### Volume per atom and density for a set of crystals of space group P-3m1

The table lists volume per atom and density for 12 crystals of space group P-3m1, calculated with PBE+D3(BJ) in GPAW.

```
crystal    volume per atom (Å³)  density (g/cm³)
In4SeS3                    26.9            4.900
AsSe                       22.0            5.820
VGeSe4                     20.6            5.911
Mg2Sb2Te5                  28.8            5.962
Cd2Sb2Te5                  29.3            6.957
HfSn3Te8                   30.1            7.145
In2O3                      12.6            7.328
HfTeS                      25.1            7.453
Ta4NiS8                    17.1            7.747
Hf2TeSe3                   25.3            7.899
TaMoSe4                    20.5            7.987
BiSe                       29.0            8.238
```

HfSn3Te8 has the largest volume per atom in the table (30.1 Å³), and In2O3 has the smallest volume per atom (12.6 Å³). No pattern connecting volume per atom and density emerges from this table. The density follows from two quantities: mean atomic mass (u) over volume per atom (Å³), times 1.6605 for g/cm³. Mean volume per atom: 27.7 Å³ for the 5 crystals that contain tellurium, 21.2 Å³ for the remaining ones.